Calculated lattice parameter a, elastic constant C12 and Young's modulus of crystals with the antifluorite structure

Calculated values of lattice parameter a, elastic constant C12 and Young's modulus are reported here for 6 crystals with the antifluorite structure. All calculations used SevenNet-l3i5 as implemented in SevenNet 0.13.0.

```
crystal  a (Å)  C12 (GPa)  Young's modulus (GPa)
Ba2Si     8.07       12.9                     23
Sr2Si     7.69       15.2                     38
Ti2Ni     5.83       65.4                     35
Al2Au     6.06       92.1                     59
Cu2S      5.55      102.2                     38
Pt2Si     5.74      203.3                     49
```

The data show a tendency for Young's modulus to increase with elastic constant C12: entries with a higher elastic constant C12 mostly have a higher Young's modulus. The tendency does not hold for Ti2Ni compared with Sr2Si. With elastic constant C12 values of 65.4 GPa and 15.2 GPa, their Young's moduli are 35 GPa and 38 GPa, so the Young's modulus of Ti2Ni is lower.